Calculations with PBEsol in VASP yield the elastic constant C11 and longitudinal speed of sound for 10 crystals of space group I4/m. These values make up the table.

| crystal | C11 (GPa) | longitudinal speed of sound (km/s) |
|---|---|---|
| Tl2Te5 | 38.21 | 2.126 |
| Tl2TeS4 | 38.87 | 2.268 |
| In2Te5 | 42.97 | 2.549 |
| In2TeS4 | 46.37 | 2.971 |
| Ga2Te5 | 49.73 | 2.835 |
| B2Te5 | 60.67 | 3.154 |
| TaAg4 | 186.72 | 4.060 |
| Ba2CaWO6 | 198.58 | 5.302 |
| YIn4N5 | 303.98 | 6.217 |
| Sc4InN5 | 379.68 | 8.639 |

- Among these crystals, Sc4InN5 reaches the highest longitudinal speed of sound. The crystal with the lowest longitudinal speed of sound is Tl2Te5.
- On the whole, the crystals with the higher longitudinal speed of sound are also those with the higher elastic constant C11.
- In2TeS4 and Ga2Te5 form an exception. The longitudinal speed of sound of In2TeS4 (2.971 km/s) is higher than that of Ga2Te5 (2.835 km/s). Even so, the elastic constant C11 of In2TeS4 (46.37 GPa) is lower than that of Ga2Te5 (49.73 GPa).
- For the 6 crystals that contain tellurium, the mean longitudinal speed of sound is 2.651 km/s. It is 6.054 km/s for all other crystals.